## Computed formation energy, electronic permittivity and static permittivity of crystals that contain magnesium

The table below lists the formation energy, electronic permittivity and static permittivity of 8 crystals that contain magnesium, all calculated with PBEsol in VASP.

| crystal | formation energy (eV/atom) | electronic relative permittivity | static relative permittivity |
|---|---|---|---|
| Mg4HfSnO8 (P2/m) | -2.7261 | 3.627 | 13 |
| BaSrMgTeO6 (F-43m) | -2.4250 | 3.920 | 19 |
| Mg3SeS2 (P3m1) | -1.3407 | 4.338 | 7 |
| Mg4CdS5 (I-4m2) | -1.2532 | 4.468 | 7 |
| Mg2ZnS3 (P-3m1) | -1.1637 | 6.599 | 23 |
| SrMg2Sb2 (P-3m1) | -0.7575 | 10.249 | 16 |
| MgAlSe2I (P2/m) | -0.7403 | 6.636 | 16 |
| MgZn2Te2Se (I-4m2) | -0.5882 | 7.386 | 10 |

- There is a general tendency here: where the formation energy is higher, the electronic permittivity is usually higher as well.
- One exception is MgAlSe2I against SrMg2Sb2: MgAlSe2I has the higher formation energy (-0.7403 eV/atom against -0.7575 eV/atom), yet its electronic permittivity is lower, at 6.636 compared with 10.249.
- The formation energy is highest for MgZn2Te2Se and lowest for Mg4HfSnO8, at -0.5882 eV/atom and -2.7261 eV/atom respectively.
- The 3 crystals that contain selenium have a mean formation energy of -0.8897 eV/atom, compared with -1.6651 eV/atom for the rest.